## A comparison of crystals that contain germanium by densities of states near the Fermi level

For this report I calculated the densities of states near the Fermi level of 8 crystals that contain germanium with r2SCAN, using GPAW 26.7.0, and the results are collected in the table. The crystal structures used here had already been relaxed with PBEsol. I added the mean atomic mass for comparison. It is taken from the formula and is not an output of the calculations.

| crystal | mean atomic mass (u) | DOS within 0.2 eV of the Fermi level (states/eV per atom) |
|---|---|---|
| GeO2 (fluorite) | 34.9 | 0.06 |
| NaAlGe (P4/nmm) | 40.9 | 0.09 |
| TiGe2 (Fddd) | 64.4 | 0.33 |
| SiGe2Sn (P3m1) | 73.0 | 0.02 |
| PdGe (Pnma) | 89.5 | 0.27 |
| Pd3Ge2 (P-6m2) | 92.9 | 0.47 |
| Pd2IrRuGe2 (P-6m2) | 108.6 | 0.69 |
| GaIr3Ge2 (P6/mmm) | 131.9 | 0.44 |

Of all the crystals in the table, Pd2IrRuGe2 has the highest density of states near the Fermi level (0.69 states/eV per atom) and SiGe2Sn the lowest (0.02 states/eV per atom). There is a rough trend in the table. The crystals with a higher density of states near the Fermi level usually also have a higher mean atomic mass. For NaAlGe and SiGe2Sn, the relation is reversed. The density of states near the Fermi level of NaAlGe is higher (0.09 states/eV per atom against 0.02 states/eV per atom), but its mean atomic mass is lower (40.9 u against 73.0 u). The 3 crystals that contain palladium have a mean density of states near the Fermi level of 0.48 states/eV per atom, while the others have a mean of 0.19 states/eV per atom.